The table lists the Poisson's ratio and elastic constant C11 of 10 crystals that contain zirconium. All values were calculated with rev-vdW-DF2 in VASP 6.6.1.

\begin{tabular}{lrrr}
\hline
crystal & structure & Poisson's ratio & C11 (GPa) \\
\hline
ZrTe2 & CdI2 type & 0.2019 & 72.45 \\
Zr2TiVS8 & P-3m1 & 0.2101 & 136.97 \\
Zr2Se3S & P-3m1 & 0.2128 & 116.43 \\
Zr2SeS3 & P-3m1 & 0.2161 & 128.25 \\
ZrS2 & CdI2 type & 0.2163 & 134.87 \\
ZrSeS & P3m1 & 0.2164 & 120.84 \\
ZrSeS & P-3m1 & 0.2169 & 117.28 \\
ZrHfS4 & P3m1 & 0.2490 & 138.16 \\
ZrS2 & P6\_3mc & 0.2530 & 132.91 \\
ZrPbBr6 & P312 & 0.3197 & 21.23 \\
\hline
\end{tabular}

ZrPbBr6 has the highest Poisson's ratio, 0.3197. ZrTe2 has the lowest Poisson's ratio, 0.2019. In this table, Poisson's ratio and elastic constant C11 show no clear relation.